Young's modulus, Debye temperature, density and longitudinal speed of sound across a set of crystals of space group P-6m2

For 11 crystals of space group P-6m2, the table gives the Young's modulus, Debye temperature, density and longitudinal speed of sound obtained from PBEsol calculations in the unnamed plane-wave code.

```
crystal,Young's modulus (GPa),elastic Debye temperature (K),density (g/cm³),longitudinal speed of sound (km/s)
RbKBa6,8.41,85.0,3.1,1.90
RbPb2AsBr2,35.03,152.7,6.3,2.77
BaSrO2,98.80,321.8,5.9,4.76
La2HSe2F,123.34,339.6,6.4,4.82
Mo2AsP,324.33,530.8,8.3,6.88
ZrTaN2,440.23,584.1,11.3,6.92
VW3N4,535.51,600.3,14.1,6.89
ZrHfNb2N4,431.74,626.3,9.7,7.40
Fe7Ru,493.88,678.9,9.9,7.71
Nb3MoN4,465.64,698.3,8.7,8.25
Nb4VC2N3,453.10,728.3,7.7,8.47
```

The density ranges from 3.1 g/cm³ for RbKBa6 to 14.1 g/cm³ for VW3N4. Taken over the whole table, a higher density is mostly found together with a higher Young's modulus. An exception is Nb3MoN4 against ZrTaN2: Nb3MoN4 has the higher Young's modulus of the two (465.64 GPa against 440.23 GPa), yet its density of 8.7 g/cm³ is lower than that of ZrTaN2 (11.3 g/cm³).